# Crystals of space group Fm-3m: electronic permittivity, volume per atom, minimum optical phonon frequency and shear modulus

I ran PBEsol calculations in VASP 6.6.1 for 12 crystals of space group Fm-3m. The table gives their electronic permittivity, volume per atom, minimum optical phonon frequency and shear modulus.

\begin{tabular}{lrrrr}
\hline
crystal & electronic relative permittivity & volume per atom (Å³) & min. optical phonon at Γ (cm⁻¹) & shear modulus (GPa) \\
\hline
K2SiF6 & 1.919 & 14.605 & 50 & 10.9 \\
LiSbF6 & 1.921 & 15.104 & -50 & 16.3 \\
Rb2SiF6 & 1.956 & 16.461 & 68 & 8.9 \\
Cs2SiF6 & 2.058 & 19.100 & 63 & 7.1 \\
Cs2NiF6 & 2.389 & 19.103 & 63 & 7.5 \\
Cs2AlAgF6 & 2.593 & 16.158 & 75 & 12.4 \\
Ca6GeO8 & 3.654 & 13.742 & 131 & 73.0 \\
Sr6TiO8 & 3.920 & 16.555 & 71 & 61.0 \\
NaLiTa2O6 & 5.281 & 12.239 & -201 & 112.5 \\
Cs2AgAsCl6 & 5.314 & 27.242 & 47 & 13.0 \\
SrCaTi2O6 & 6.340 & 11.599 & -166 & 114.7 \\
HfTiPb2O6 & 7.511 & 12.906 & -132 & 75.8 \\
\hline
\end{tabular}

The highest electronic permittivity belongs to HfTiPb2O6, with 7.511. The lowest belongs to K2SiF6, with 1.919. Crystals with a higher electronic permittivity mostly have a higher shear modulus as well. It is a tendency, not a strict rule.

Cs2SiF6 and K2SiF6 go against this. Cs2SiF6 has the higher electronic permittivity, 2.058 against 1.919. Yet its shear modulus is lower, 7.1 GPa against 10.9 GPa. The series K2SiF6 1.919, Rb2SiF6 1.956, Cs2SiF6 2.058 changes only one element, down the periodic table. The electronic permittivity rises throughout. In the phonon table, a negative frequency stands for an imaginary one. An imaginary frequency means that the structure is not stable in this form.